Distance to the site's neighbours, substitution energy, change in volume per atom and maximum gap near the Fermi level across a set of point defects in crystals that contain sulfur

For 6 point defects in crystals that contain sulfur, the table gives distance to the site's neighbours, substitution energy, change in volume per atom and maximum gap near the Fermi level as calculated with r2SCAN+D3(BJ) in GPAW 26.7.0.

| crystal | crystal structure | defect | mean distance to neighbours (Å) | substitution energy (eV) | change in volume (%) | max. gap near the Fermi level (eV) |
|---|---|---|---|---|---|---|
| ZrTiSeS3 | P3m1 | Hf-doped, cell of 24 atoms | 2.53 | -0.047 | -0.122 | 0.253 |
| Mo2Se3S | P3m1 | I-doped, cell of 24 atoms | 2.79 | 1.716 | 1.848 | 0.525 |
| TiS3 | P2_1/m | Hf-doped, cell of 32 atoms | 2.60 | -0.889 | 1.480 | 0.604 |
| WS2 | P6_3/mmc | V-doped, cell of 24 atoms | 2.36 | -0.181 | -1.058 | 0.805 |
| HfS2 | CdI2 type | Te-doped, cell of 27 atoms | 2.85 | 1.559 | 3.198 | 1.128 |
| GaS | P6_3/mmc | Se-doped, cell of 32 atoms | 2.43 | 0.345 | 0.891 | 1.873 |

In most cases, the change in volume per atom is larger where the distance to the site's neighbours is larger. Compare Hf-doped ZrTiSeS3 with Se-doped GaS: Hf-doped ZrTiSeS3 has the larger distance to the site's neighbours, 2.53 Å against 2.43 Å, and still its change in volume per atom (-0.122 %) is smaller than that of Se-doped GaS (0.891 %). At the top of the range, Te-doped HfS2 reaches a change in volume per atom of 3.198 %. At the bottom stands V-doped WS2 with -1.058 %.